Using PBEsol in VASP 6.6.1, we calculate the longitudinal speed of sound and Poisson's ratio for each of 14 crystals that contain sulfur. The table shows the values.

```
crystal     structure  longitudinal speed of sound (km/s)  Poisson's ratio
RuSO           Pmn2_1                                 7.3           0.2834
CaS         rock salt                                 6.6           0.2229
Hf2Ni3S2         R-3m                                 4.9           0.3354
Mg3Cd3SeS5       P3m1                                 4.7           0.3649
LiSbS2          P-3m1                                 4.5           0.2709
HfS2           P2_1/c                                 4.4           0.2548
Zn3CdHgS5         R3m                                 4.4           0.3514
Be2Cd3Se4S      I-4m2                                 4.3           0.3401
ZnIn2S4         P-42m                                 4.1           0.2745
ScAgTeS          Pmm2                                 4.0           0.2600
ZnHgS2         P6_3mc                                 4.0           0.3502
ZnCd3Se3S        Amm2                                 3.8           0.3545
SnPbSeS          Pmm2                                 3.4           0.2794
RbHSO4         P2_1/c                                 2.9           0.2962
```

RuSO has the highest longitudinal speed of sound in the table, 7.3 km/s, and RbHSO4 has the lowest longitudinal speed of sound, 2.9 km/s. Sorting by Poisson's ratio leaves the longitudinal speed of sound without a clear pattern. The Poisson's ratio of RuSO is 0.2834 and that of SnPbSeS is 0.2794, almost the same, yet the longitudinal speed of sound differs clearly, 7.3 km/s against 3.4 km/s.